**Crystals of the Cu3Au type, calculated Fermi velocity, Poisson's ratio and elastic constant C44**

Calculations with optB88-vdW in SIESTA gave Fermi velocity, Poisson's ratio and elastic constant C44 for 6 crystals of the Cu3Au type, as tabulated below. The mean atomic mass needs no calculation. It is fixed by the formula.

```
crystal	mean Fermi velocity (×10⁵ m/s)	Poisson's ratio	mean atomic mass (u)	C44 (GPa)
TiPt3	2.5	0.3043	158	135
TiPd3	2.5	0.2985	92	110
CoPt3	2.9	0.3371	161	102
TiZn3	3.4	0.2887	61	79
Pt3Sn	2.9	0.3662	176	70
Pt3Pb	2.9	0.3806	198	61
```

Elastic constant C44 and Fermi velocity tend to move in opposite directions: where elastic constant C44 is higher, Fermi velocity is usually lower. TiZn3 and Pt3Pb run against this tendency. TiZn3 has the higher elastic constant C44, 79 GPa against 61 GPa, yet its Fermi velocity is higher: 3.4 ×10⁵ m/s against 2.9 ×10⁵ m/s. Of all entries, TiPt3 shows the highest elastic constant C44 and Pt3Pb the lowest: 135 GPa against 61 GPa. Mean elastic constant C44 is 108 GPa for the 3 crystals that contain titanium and 78 GPa for the rest.